This table covers minimum direct gap and density for 12 crystals that contain tellurium. The numbers come from calculations. They were run in VASP with r2SCAN+rVV10.

<table>
<tr><th>crystal</th><th>structure</th><th>minimum direct gap (eV)</th><th>density (g/cm³)</th></tr>
<tr><td>Te2C</td><td>rutile</td><td>1.62</td><td>4.1</td></tr>
<tr><td>Ge4TeSe3</td><td>P2_1/m</td><td>0.86</td><td>5.5</td></tr>
<tr><td>GaInTe2</td><td>P6_3mc</td><td>0.63</td><td>5.5</td></tr>
<tr><td>SiPbTeC</td><td>R3m</td><td>0.69</td><td>5.8</td></tr>
<tr><td>Ge2Sb4Te5Se3</td><td>Cm</td><td>0.52</td><td>6.1</td></tr>
<tr><td>Ge2Sb4Te7Se</td><td>Pm</td><td>0.30</td><td>6.2</td></tr>
<tr><td>Mo2TeSe2S</td><td>P3m1</td><td>0.74</td><td>6.7</td></tr>
<tr><td>Tl2Te5</td><td>I4/m</td><td>0.27</td><td>7.1</td></tr>
<tr><td>WMo3Te6S2</td><td>Imm2</td><td>0.64</td><td>7.5</td></tr>
<tr><td>Pb2TeSe</td><td>P2_1/m</td><td>0.82</td><td>8.2</td></tr>
<tr><td>W2TeSe3</td><td>P3m1</td><td>1.15</td><td>9.2</td></tr>
<tr><td>WTeSe</td><td>P6_3mc</td><td>1.38</td><td>9.4</td></tr>
</table>

In this set, the density does not follow the minimum direct gap in any clear way. The top value of the density belongs to WTeSe: 9.4 g/cm³. The bottom value belongs to Te2C: 4.1 g/cm³. The mean density is 8.7 g/cm³ for the 3 crystals that contain tungsten. It is 6.1 g/cm³ for the remaining ones.